For 6 crystals of two elements we computed the minimum direct gap and linear thermal expansion coefficient at 300 K at the LDA level in Quantum ESPRESSO. The results are given in the following table.

| crystal | minimum direct gap (eV) | linear thermal expansion at 300 K (×10⁻⁶/K) |
|---|---|---|
| Na2Se (antifluorite) | 2.02 | 24.43 |
| CdF2 (fluorite) | 3.30 | 15.36 |
| CaCl2 (fluorite) | 4.46 | 22.00 |
| SrCl2 (fluorite) | 5.10 | 19.55 |
| CaF2 (fluorite) | 7.63 | 15.85 |
| BN (zinc blende) | 8.88 | 1.55 |

Of all the crystals listed, BN has the largest minimum direct gap at 8.88 eV, while Na2Se has the smallest at 2.02 eV. The minimum direct gap and the linear thermal expansion coefficient at 300 K mostly move in opposite directions here. A crystal with a larger minimum direct gap usually has a smaller linear thermal expansion coefficient at 300 K. For SrCl2 against CdF2 it works the other way: the larger minimum direct gap belongs to SrCl2 (5.10 eV against 3.30 eV), but the linear thermal expansion coefficient at 300 K of SrCl2 is larger (19.55 ×10⁻⁶/K against 15.36 ×10⁻⁶/K).